Crystals of two elements compared by minimum direct gaps

Here we collect calculated minimum direct gaps for 10 crystals of two elements. The calculations used PBEsol+D3(BJ) and were run in GPAW. Structural relaxation was done beforehand with r2SCAN+D3(BJ). Unlike the other columns, the mean atomic mass follows from the chemical formula and needs no calculation.

| crystal | structure | mean atomic mass (u) | minimum direct gap (eV) |
|---|---|---|---|
| Bi2Te3 | R-3m | 160.15 | 0.35 |
| Bi2Se3 | R-3m | 130.97 | 0.30 |
| InSe | P-6m2 | 96.90 | 0.30 |
| InSe | R3m | 96.90 | 0.30 |
| ZnTe | R-3m | 96.49 | 0.88 |
| GaSe | R3m | 74.35 | 0.87 |
| Sb2S3 | Pnma | 67.94 | 1.31 |
| TeCl4 | I4_1/amd | 53.88 | 2.90 |
| SiO2 | CdI2 type | 20.03 | 6.48 |
| H4C5 | P2_1/c | 7.12 | 3.11 |

Averaged over the 4 crystals that contain selenium, the minimum direct gap is 0.44 eV. For the remaining crystals the mean is 2.50 eV. Crystals with a larger minimum direct gap mostly have a lower mean atomic mass, though this is a tendency and not a strict rule. Compare Bi2Te3 with InSe (P-6m2). Although Bi2Te3 has the larger minimum direct gap (0.35 eV versus 0.30 eV), its mean atomic mass of 160.15 u is higher than the 96.90 u of InSe (P-6m2).